Here are 7 point defects in crystals that contain potassium, each with its density of states near the Fermi level and substitution energy as calculated with PBEsol in VASP.

| crystal | crystal structure | defect | DOS within 0.4 eV of the Fermi level (states/eV per atom) | substitution energy (eV) |
|---|---|---|---|---|
| KCu4S3 | P4/mmm | C-doped, cell of 32 atoms | 0.438 | 4.15 |
| KLaTa2O6 | P4/mmm | P-doped, cell of 30 atoms | 0.296 | 5.67 |
| KNb4O5F | P4/mmm | N-doped, cell of 33 atoms | 0.289 | 2.33 |
| KNa3Al2In2 | P-4m2 | Sn-doped, cell of 32 atoms | 0.242 | -0.12 |
| K2AgBiSb2 | P-4m2 | Ge-doped, cell of 24 atoms | 0.223 | -0.10 |
| K2Ag8Te3Se3 | Pmm2 | La-doped, cell of 32 atoms | 0.223 | -1.94 |
| KB6 | Pm-3m | Cl-doped, cell of 28 atoms | 0.101 | 0.85 |

Ordering the crystals by rising density of states near the Fermi level puts them roughly in order of rising substitution energy too. Sn-doped KNa3Al2In2 and Cl-doped KB6 are an exception. Sn-doped KNa3Al2In2 has a higher density of states near the Fermi level than Cl-doped KB6 (0.242 states/eV per atom and 0.101 states/eV per atom), but a lower substitution energy (-0.12 eV and 0.85 eV). By substitution energy, P-doped KLaTa2O6 comes out on top with 5.67 eV and La-doped K2Ag8Te3Se3 at the bottom with -1.94 eV. Defect energies refer to neutral defects, with atoms exchanged with the pure elements.